### Density, formation energy and mean nearest-neighbour distance of crystals with the rock-salt structure

This table holds density, formation energy and mean nearest-neighbour distance for 11 crystals with the rock-salt structure. The values come from PET-MAD-S 1.6 calculations run in UPET. Unlike the other columns, the mean atomic mass comes from the formula and was not calculated.

```
crystal  density (g/cm³)  mean atomic mass (u)  formation energy (eV/atom)  mean nearest-neighbour distance (Å)
NaSi               1.732                 25.54                        0.96                                 2.90
CsCl               3.277                 84.18                       −2.26                                 3.49
ScP                3.340                 37.97                       −1.71                                 2.66
BP                 3.595                 20.89                        0.71                                 2.13
SnP                5.816                 74.84                        0.00                                 2.77
BAs                5.945                 42.87                        0.93                                 2.29
NbS                6.437                 62.48                       −0.61                                 2.53
AgF                7.059                 63.43                       −1.16                                 2.46
CuSe               7.106                 71.26                       −0.09                                 2.55
PbTe               7.909                167.40                       −0.53                                 3.28
HgTe               9.590                164.09                       −0.06                                 3.05
```

There is a tendency for the mean atomic mass to be higher in crystals whose mean nearest-neighbour distance is larger. Compare NaSi with AgF. With 2.90 Å, NaSi has a larger mean nearest-neighbour distance than AgF (2.46 Å), and still its mean atomic mass of 25.54 u is lower than that of AgF, which is 63.43 u.